**Crystals that contain titanium, calculated maximum atomic spin moments**

The maximum atomic spin moments given here for 7 crystals that contain titanium were calculated, with revPBE as the method and Quantum ESPRESSO as the code. All structures were first relaxed with PBE and then used as they were. The mean atomic mass is not a result of the calculations. It follows directly from the formula.

```
crystal    structure  mean atomic mass (u)  max. spin moment of an atom (μB)
TiAu3         I4/mmm                   160                             0.026
Ti2NiCuO6         R3                    31                             1.582
TiNbVO6           Cm                    32                             1.345
TiFe2BiO6         R3                    46                             3.455
Ti2FeNiO6         R3                    31                             3.497
Ti2CoNiO6         R3                    31                             2.458
Ti3NbO8         C2/m                    30                             0.004
```

The maximum atomic spin moment ranges from 0.004 μB for Ti3NbO8 to 3.497 μB for Ti2FeNiO6. In this table, the maximum atomic spin moment and the mean atomic mass show no clear relation. Splitting the table helps here: 3 crystals contain nickel, with a mean maximum atomic spin moment of 2.512 μB, while the other crystals average 1.208 μB.